**Crystals of space group P-42m: calculated band gap, formation energy and mean nearest-neighbour distance**

For 10 crystals of space group P-42m, the band gap, formation energy and mean nearest-neighbour distance were calculated with PBEsol using Quantum ESPRESSO, and the values are given below. It is known that band gaps from PBEsol are usually smaller than those measured.

| crystal | band gap (eV) | formation energy (eV/atom) | mean nearest-neighbour distance (Å) |
|---|---|---|---|
| ScGaB2N4 | 2.239 | -0.764 | 1.73 |
| TaCu2AgSe4 | 1.446 | -0.449 | 2.44 |
| YAlGa2N4 | 1.478 | -0.908 | 1.97 |
| AlGa2InAs4 | 0.439 | -0.299 | 2.48 |
| Ag8SO3 | 0.213 | -0.028 | 2.07 |
| Tl5CuSe8 | 0.000 | -0.147 | 2.57 |
| Si14GePb | 0.000 | 0.087 | 2.38 |
| Zn2CdP2 | 0.000 | 0.087 | 2.48 |
| Cu8SO3 | 0.661 | -0.297 | 1.85 |
| TaCuAg2Se4 | 1.458 | -0.415 | 2.46 |

For YAlGa2N4 and TaCuAg2Se4, the band gaps of 1.478 eV and 1.458 eV are close, whereas the formation energies, -0.908 eV/atom and -0.415 eV/atom, are not. A tendency is seen for the formation energy to fall as the band gap rises: a larger band gap mostly goes with a lower formation energy. One exception is given by ScGaB2N4, whose band gap (2.239 eV) is larger than that of YAlGa2N4 (1.478 eV) while its formation energy (-0.764 eV/atom) is higher than that of YAlGa2N4 (-0.908 eV/atom). A mean band gap of 1.385 eV is found for the 3 crystals that contain gallium, compared with 0.540 eV for the rest.